# Crystals that contain tin: band gaps

We use GPAW 26.7.0 to calculate, with PBEsol+D3, the band gaps of 6 crystals that contain tin. The table collects the results. Before these calculations, we relax the crystal structures with r2SCAN+D3(BJ). The formula gives the mean atomic mass directly, independent of the calculations.

| crystal | band gap (eV) | mean atomic mass (u) |
|---|---|---|
| Sn3Se5S (Cm) | 0.677 | 87.0 |
| ZnSnTeSe (P-6m2) | 0.173 | 97.7 |
| GeSn2Se6 (C2/m) | 0.271 | 87.1 |
| ZnSnO2 (P2_1/m) | 0.886 | 54.0 |
| SnPbAs2 (R3m) | 0.194 | 118.9 |
| MgSnTeSe (P-6m2) | 0.000 | 87.4 |

The band gap is largest for ZnSnO2 and smallest for MgSnTeSe: 0.886 eV against 0.000 eV. On the whole, the crystals with the higher mean atomic mass have the smaller band gap. The tendency fails for SnPbAs2 against MgSnTeSe: the mean atomic mass of SnPbAs2 is higher (118.9 u versus 87.4 u), and still its band gap is larger (0.194 eV versus 0.000 eV).